Mean nearest-neighbour distance and in-plane Young's modulus in a set of sheets that contain silicon

Using tblite at the GFN1-xTB level, I obtained the mean nearest-neighbour distance and in-plane Young's modulus for 6 sheets that contain silicon, as tabulated below.

```
crystal	mean nearest-neighbour distance (Å)	in-plane Young's modulus (N/m)
Si3GeC4	1.8397	121.62
GeSiC2	1.8432	119.40
Si3C5	1.6102	150.56
SiC	1.8358	124.48
Si7C	2.0740	58.14
SiGe3C4	1.8572	117.58
```

The mean nearest-neighbour distance ranges from 1.6102 Å for Si3C5 to 2.0740 Å for Si7C. Sorting the crystals by in-plane Young's modulus gives exactly the reverse of their order by mean nearest-neighbour distance.